Computed minimum direct gap, electron affinity and ionisation energy across films with (110) faces

This entry collects 8 films with (110) faces. For each one, the minimum direct gap, electron affinity and ionisation energy were calculated with HSE06, and the runs were done in Quantum ESPRESSO. The geometries used here come from an earlier relaxation with r2SCAN, not with the method that produced the tabulated values.

| crystal | crystal structure | film | minimum direct gap (eV) | electron affinity (eV) | ionisation energy (eV) |
|---|---|---|---|---|---|
| LiCl(110) | rock salt | 3.6 Å | 6.371 | 1.539 | 7.9 |
| LaVO4(110) | I4_1/amd | 10.5 Å | 4.366 | 3.807 | 8.2 |
| NaHS(110) | P2_1/m | 8.7 Å | 4.306 | 1.488 | 5.7 |
| Ba2S3(110) | I4_1md | 4.2 Å | 2.804 | 2.070 | 4.8 |
| SrH2(110) | fluorite | 8.3 Å | 2.607 | 1.379 | 4.0 |
| BP(110) | zinc blende | 6.4 Å | 2.357 | 4.872 | 6.3 |
| Si(110) | Ia-3 | 7.0 Å, H-capped | 1.803 | 3.296 | 5.1 |
| NbN(110) | I4_1md | 6.1 Å | 0.660 | 2.386 | 3.0 |

The largest minimum direct gap in the table belongs to LiCl(110), at 6.371 eV. At the other end, NbN(110) has the smallest minimum direct gap, at 0.660 eV. The ionisation energy mostly follows the minimum direct gap. Crystals whose minimum direct gap is larger generally show a higher ionisation energy. Ba2S3(110) runs against this trend. Its minimum direct gap is larger than that of BP(110) (2.804 eV against 2.357 eV), yet its ionisation energy is lower (4.8 eV against 6.3 eV). Although the minimum direct gap of LaVO4(110) (4.366 eV) nearly matches that of NaHS(110) (4.306 eV), the ionisation energy of LaVO4(110) is 8.2 eV, well away from the 5.7 eV of NaHS(110).